The values in the table come from PET-MAD-S 1.6 calculations in UPET 0.3.1 and give the mean nearest-neighbour distance and density of 15 crystals that contain carbon. The mean atomic mass is given by the formula and is not a calculated result.

| crystal | structure | mean atomic mass (u) | mean nearest-neighbour distance (Å) | density (g/cm³) |
|---|---|---|---|---|
| Ta2W3CN4 | Amm2 | 98 | 2.199 | 15.58 |
| Ti3VC2N2 | R3m | 31 | 2.100 | 5.32 |
| SrSe2C2N2 | C2/c | 43 | 1.563 | 3.40 |
| Na2CO3 | P6_3/mcm | 18 | 1.660 | 2.74 |
| TaVSnC | Pmm2 | 91 | 2.160 | 8.68 |
| Si3Ge3Pb2C2 | R3m | 74 | 2.224 | 6.19 |
| SnC7 | Cm | 25 | 1.528 | 4.06 |
| Ge7SnC4 | Cm | 56 | 2.006 | 5.88 |
| SiGe5C2 | R3m | 52 | 2.121 | 5.17 |
| Nb2V2CN3 | Imm2 | 43 | 2.117 | 7.15 |
| Si2C | I-4m2 | 23 | 1.977 | 2.95 |
| TaWC2 | P3m1 | 97 | 2.024 | 12.06 |
| Na2InBC2 | P-6m2 | 33 | 2.230 | 3.69 |
| Hf2GeSnC2 | P3m1 | 95 | 2.219 | 8.58 |
| Zn3Cd3Te2C2 | Cmm2 | 81 | 2.280 | 6.74 |

The density ranges from 2.74 g/cm³ for Na2CO3 to 15.58 g/cm³ for Ta2W3CN4. In most cases, a crystal with a higher density also has a higher mean atomic mass. Compared with SrSe2C2N2, Ti3VC2N2 has a higher density, 5.32 g/cm³ against 3.40 g/cm³, but a mean atomic mass that is lower, 31 u against 43 u. What makes SrSe2C2N2 less dense than Ti3VC2N2 is the space its atoms occupy, 20.8 Å³ per atom against 9.6 Å³. This more than compensates for their higher mean mass. Another exception appears with Nb2V2CN3 and Ge7SnC4. The density of Nb2V2CN3 is higher, 7.15 g/cm³ compared with 5.88 g/cm³ for Ge7SnC4, but its mean atomic mass (43 u) is lower than that of Ge7SnC4 (56 u). Heavier atoms alone would make Ge7SnC4 denser than Nb2V2CN3. The larger room they take up, 15.9 Å³ per atom compared with 9.9 Å³, reverses this and makes Ge7SnC4 the less dense of the two. Splitting the table, we find a mean density of 12.11 g/cm³ for the 3 crystals that contain tantalum and of 5.16 g/cm³ for the rest.